## Young's modulus and Debye temperature of crystals that contain sulfur

With PET-MAD-S 1.6 in UPET 0.3.1, the Young's modulus and Debye temperature were calculated for 18 crystals that contain sulfur. The table collects the results.

| crystal | structure | Young's modulus (GPa) | elastic Debye temperature (K) |
|---|---|---|---|
| WSO6 | R-3 | 305 | 698 |
| Zn4CdSeS4 | R3m | 73 | 297 |
| Na2LiBi3S6 | P2/m | 86 | 294 |
| CdS2 | Pa-3 | 71 | 292 |
| Mg4TeSe2S | I-42m | 47 | 261 |
| PdMoS4 | Imma | 53 | 257 |
| CdSn3S4 | R-3m | 61 | 244 |
| CdCu2SnSe2S2 | Amm2 | 59 | 242 |
| TiTl2As2S6 | P-3 | 40 | 203 |
| SnPb5Se3S3 | Cm | 62 | 197 |
| Na2SrPbS4 | I-42m | 29 | 193 |
| ZnCdHg2SeS3 | Pmm2 | 47 | 191 |
| HgSnTeS | P4/mmm | 57 | 191 |
| Cd6TeSe3S2 | P3m1 | 42 | 187 |
| CsRbSCl6 | P4_2/mmc | 20 | 176 |
| ScAgS2 | I-42d | 21 | 165 |
| Cd8Te4Se3S | P3m1 | 35 | 161 |
| Ag3TeC3S2N3 | Cm | 13 | 135 |

- Of all entries, WSO6 has the highest Young's modulus (305 GPa) and Ag3TeC3S2N3 the lowest (13 GPa).
- A higher Debye temperature usually goes with a higher Young's modulus in this table, with some exceptions.
- Against this tendency, Mg4TeSe2S has a higher Debye temperature than SnPb5Se3S3 (261 K against 197 K) but a lower Young's modulus (47 GPa against 62 GPa).

Not all of the crystals here are known to be makeable, and calculations like these cannot show it. Some exist only on paper.